**Point defects in crystals that contain tantalum: density of states near the Fermi level and substitution energy**

I ran r2SCAN+D3(BJ) calculations in VASP 6.6.1 for 9 point defects in crystals that contain tantalum, and the table collects the resulting density of states near the Fermi level and substitution energy.

| crystal | crystal structure | defect | DOS within 0.4 eV of the Fermi level (states/eV per atom) | substitution energy (eV) |
|---|---|---|---|---|
| TaWS4 | P-6m2 | Bi-doped, cell of 24 atoms | 0.20 | 5.6 |
| TaMoSe2S2 | P-6m2 | Bi-doped, cell of 24 atoms | 0.23 | 4.9 |
| TaMoSeS3 | P3m1 | P-doped, cell of 24 atoms | 0.33 | 2.2 |
| TaMoS4 | P-6m2 | As-doped, cell of 24 atoms | 0.48 | 2.0 |
| Hf2TiTaSe8 | C2/m | Te-doped, cell of 36 atoms | 0.35 | 0.8 |
| HfTaTeSe3 | Pm | S-doped, cell of 24 atoms | 0.40 | -0.5 |
| TaMo3S8 | P-6m2 | Cl-doped, cell of 36 atoms | 0.31 | -0.6 |
| TaSe2 | P-6m2 | Cl-doped, cell of 36 atoms | 0.62 | -0.8 |
| TaS2 | R-3m | O-doped, cell of 24 atoms | 0.45 | -1.7 |

Crystals with a higher substitution energy tend to have a lower density of states near the Fermi level, though this is a tendency rather than a strict rule. As-doped TaMoS4 and Cl-doped TaMo3S8 are a case where the trend breaks. Although As-doped TaMoS4 has the higher substitution energy, at 2.0 eV versus -0.6 eV, its density of states near the Fermi level is higher, at 0.48 states/eV per atom versus 0.31 states/eV per atom.